The table below lists the band gap and mean nearest-neighbour distance of 10 single layers. All values were calculated with PBE in the unnamed code.

| crystal | band gap (eV) | mean nearest-neighbour distance (Å) |
|---|---|---|
| Fe2SeS | 0.00 | 2.1862 |
| ZrSnSe4 | 0.00 | 2.7146 |
| Ge4Te3Se4S | 0.00 | 2.5858 |
| In2Te3 | 0.00 | 2.9574 |
| MoSnSe3S | 0.00 | 2.5293 |
| Nb2InTlSe4S4 | 0.00 | 2.4996 |
| Bi2Sb3AsTe7Se2 | 0.45 | 2.9512 |
| Bi2As4Te7Se2 | 0.63 | 2.8352 |
| Mg2Sb2SeS5 | 1.23 | 2.4452 |
| Mo3SeS5 | 1.63 | 2.4260 |

Of all entries, In2Te3 has the largest mean nearest-neighbour distance (2.9574 Å) and Fe2SeS has the smallest mean nearest-neighbour distance (2.1862 Å). There is no clear trend linking the mean nearest-neighbour distance to the band gap in this set.